## Electronic permittivity and minimum direct gap of crystals of space group I-42m

Listed here are the electronic permittivity and minimum direct gap of 7 crystals of space group I-42m. All values were obtained from PBEsol calculations run in VASP 6.6.1.

```
crystal,electronic relative permittivity,minimum direct gap (eV)
Hf3TiO8,5.47,3.5
SrTi2PbO6,7.50,2.0
Na2CdSiS4,4.35,2.4
ZnGa2GeN4,6.03,1.7
BaNa2SiSe4,5.12,2.2
LaLuAl2O6,4.43,3.8
CsAg2PS4,6.33,1.8
```

A larger minimum direct gap mostly goes together with a lower electronic permittivity in this table. An exception is found for SrTi2PbO6 and ZnGa2GeN4: SrTi2PbO6 has the larger minimum direct gap of the two (2.0 eV against 1.7 eV), yet its electronic permittivity is higher (7.50 against 6.03). In terms of minimum direct gap, LaLuAl2O6 comes out on top with 3.8 eV, and ZnGa2GeN4 at the bottom with 1.7 eV.